# Maximum atomic spin moment, density and volume per atom across crystals that contain hafnium

We ran PBEsol calculations in SIESTA on 10 crystals that contain hafnium, and the table shows the resulting maximum atomic spin moment, density and volume per atom.

```
crystal    structure  max. spin moment of an atom (μB)  density (g/cm³)  volume per atom (Å³)
HfV3O8          C2/m                             1.023              6.2                  10.3
HfV3O8          Pmmm                             1.098              6.1                  10.4
HfVO4        P-42_1m                             0.995              7.4                  11.0
HfNb2VO8        Pmmm                             1.805              6.5                  11.5
HfTiVMoO8         P2                             1.379              5.7                  12.1
ZrHfV2O8        C222                             0.996              5.6                  12.3
Hf2TiVO8          P2                             0.935              6.5                  12.4
Hf2TiMoO8         P2                             1.370              6.7                  12.9
ZrHfMo2O8       C222                             1.392              6.1                  13.4
HfTi2VO8          Pm                             0.847              3.8                  16.4
```

Knowing the volume per atom of a crystal here does not tell you much about its maximum atomic spin moment, since the two are not related in any obvious way.